**Table of distance to the site's neighbours and substitution energy across chromium-doped crystals**

For 16 chromium-doped crystals we calculated the distance to the site's neighbours and substitution energy with r2SCAN, using VASP. The results are collected in the table below.

```
crystal     crystal structure                      defect  mean distance to neighbours (Å)  substitution energy (eV)
LiNbO3                    R3c  Cr-doped, cell of 40 atoms                             1.93                       5.0
WMoO6                    P4mm  Cr-doped, cell of 32 atoms                             1.77                       3.4
VB2                    P6/mmm  Cr-doped, cell of 24 atoms                             2.28                       1.6
TiVSi4                 P2_1/m  Cr-doped, cell of 24 atoms                             2.57                       1.3
WMo2C3                  P-6m2  Cr-doped, cell of 24 atoms                             2.15                       1.0
Ti2MoSi2               P4/mbm  Cr-doped, cell of 30 atoms                             2.51                       1.0
Ta                        bcc  Cr-doped, cell of 32 atoms                             2.76                       0.6
WMo2                CdI2 type  Cr-doped, cell of 27 atoms                             2.70                       0.6
Ni3S4                   Fd-3m  Cr-doped, cell of 28 atoms                             2.13                       0.3
Ni                        fcc  Cr-doped, cell of 27 atoms                             2.47                       0.3
Cu2ZnSnSe4                I-4  Cr-doped, cell of 32 atoms                             2.53                       0.2
Sr2MnO4                I4/mmm  Cr-doped, cell of 28 atoms                             1.92                      -0.1
SnSeS                    Imma  Cr-doped, cell of 24 atoms                             2.48                      -0.5
Cd2GeSn2O8               C2/m  Cr-doped, cell of 26 atoms                             1.95                      -0.8
Ir                        fcc  Cr-doped, cell of 27 atoms                             2.67                      -0.8
IrO2                 P4_2/mnm  Cr-doped, cell of 24 atoms                             1.96                      -3.8
```

In this table, substitution energy and distance to the site's neighbours show no clear relation to each other. The 5 crystals that contain oxygen have a mean distance to the site's neighbours of 1.91 Å. The others average 2.48 Å. Of the crystals listed, Cr-doped Ta has the largest distance to the site's neighbours (2.76 Å) and Cr-doped WMoO6 has the smallest distance to the site's neighbours (1.77 Å). The defects are neutral, and their energies are for atoms exchanged with the pure elements.